The mean nearest-neighbour distance and density of crystals that contain tellurium from calculation

The table that follows gives calculated values of mean nearest-neighbour distance and density for 12 crystals that contain tellurium. All calculations were run in VASP 6.6.1 with PBEsol.

```
crystal              mean nearest-neighbour distance (Å)  density (g/cm³)
LiBTeO (Pmm2)                                     1.9247             4.65
Pb5Te2Se3 (R-3m)                                  3.0903             8.37
SnPb3Te3Se (P4/mmm)                               3.1059             7.90
Pb4TeSe2S (Pmmm)                                  3.0165             8.22
Cd2Hg3Te4Se (C2)                                  2.7361             7.08
Sb4Te3Se3 (C2/m)                                  2.8855             6.36
TiSn3TeSe3S4 (R3m)                                2.5571             5.04
PbSb2Te4 (I-4m2)                                  3.0331             6.79
AlNi2AgTe4 (I-42m)                                2.5073             6.14
BaNiTeS (Pmm2)                                    2.6088             5.98
Cu3BiTe4 (Fmm2)                                   2.5835             6.78
Mg4Te3Se (P-6m2)                                  2.8901             4.75
```

Broadly speaking, density and mean nearest-neighbour distance move together: the crystals whose density is higher mostly show a larger mean nearest-neighbour distance. The tendency is not without exceptions. Thus Cu3BiTe4 has a higher density than Mg4Te3Se (6.78 g/cm³ against 4.75 g/cm³), yet its mean nearest-neighbour distance is smaller: 2.5835 Å compared with 2.8901 Å.